**Table of distance to the site's neighbours and substitution energy for bromine-doped crystals that contain sulfur**

I ran PBEsol calculations in VASP 6.6.1 on 10 bromine-doped crystals that contain sulfur to get their distance to the site's neighbours and substitution energy. The table gives the results.

\begin{tabular}{lrrrr}
\hline
crystal & crystal structure & defect & mean distance to neighbours (Å) & substitution energy (eV) \\
\hline
ZnS & P6\_3mc & Br-doped, cell of 48 atoms & 2.624 & 2.05 \\
MgZnS2 & P-4m2 & Br-doped, +1.5\% biaxial strain in the (001) plane, cell of 32 atoms & 2.725 & 1.66 \\
Ta4SeS & P4mm & Br-doped, cell of 24 atoms & 3.108 & 1.53 \\
Mg3TeSeS & Imm2 & Br-doped, cell of 30 atoms & 2.797 & 1.50 \\
ZnCd5Se2S4 & Cm & Br-doped, cell of 24 atoms & 2.821 & 0.81 \\
MoTeS & – & Br-doped, sheet, cell of 36 atoms & 2.588 & 0.42 \\
SrS2 & I4/mcm & Br-doped, cell of 24 atoms & 2.756 & 0.32 \\
Sc2Ge2S5 & – & Br-doped, sheet, cell of 36 atoms & 2.727 & 0.25 \\
Cd3Hg3Se5S & P3m1 & Br-doped, cell of 36 atoms & 2.890 & 0.09 \\
TaSeS & – & Br-doped, sheet, cell of 36 atoms & 2.707 & -0.34 \\
\hline
\end{tabular}

In this set the distance to the site's neighbours does not follow the substitution energy in any clear way. Averaged over the 5 crystals that contain selenium, the distance to the site's neighbours is 2.865 Å. For the rest it is 2.684 Å.